Using the unnamed code with PBEsol, the outward shift of the neighbours and maximum shift of a host atom were calculated for 6 gallium vacancies in crystals that contain phosphorus. The table shows the results.

| crystal | crystal structure | defect | mean outward shift of neighbours (Å) | max. shift of a host atom (Å) |
|---|---|---|---|---|
| Ga5As4P | Imm2 | Ga vacancy (next to 2 As and 2 P), cell of 29 atoms | -0.27 | 0.39 |
| Ga2AsP | P-4m2 | Ga vacancy, cell of 31 atoms | -0.26 | 0.38 |
| Ga5InP6 | Cm | Ga vacancy (site 3 of 3), cell of 35 atoms | -0.17 | 0.31 |
| Al4Ga3AsP6 | R3m | Ga vacancy (next to 3 As and 1 P), cell of 55 atoms | -0.26 | 0.30 |
| Al4Ga3P7 | R3m | Ga vacancy (site 2 of 3), cell of 41 atoms | -0.20 | 0.24 |
| AlGa2P3 | P3m1 | Ga vacancy (site 3 of 4), cell of 47 atoms | -0.14 | 0.19 |

The Ga vacancy in Ga5As4P has the largest maximum shift of a host atom in the table, 0.39 Å, and the Ga vacancy in AlGa2P3 the smallest, 0.19 Å. In most cases, a crystal with a larger outward shift of the neighbours has a smaller maximum shift of a host atom. The tendency does not hold for the Ga vacancy in Ga5InP6 and the Ga vacancy in Al4Ga3AsP6: the Ga vacancy in Ga5InP6 has the larger outward shift of the neighbours, -0.17 Å against -0.26 Å, but a larger maximum shift of a host atom, 0.31 Å against 0.30 Å. Splitting the table, the 3 crystals that contain aluminium give a mean maximum shift of a host atom of 0.24 Å and the remaining ones 0.36 Å.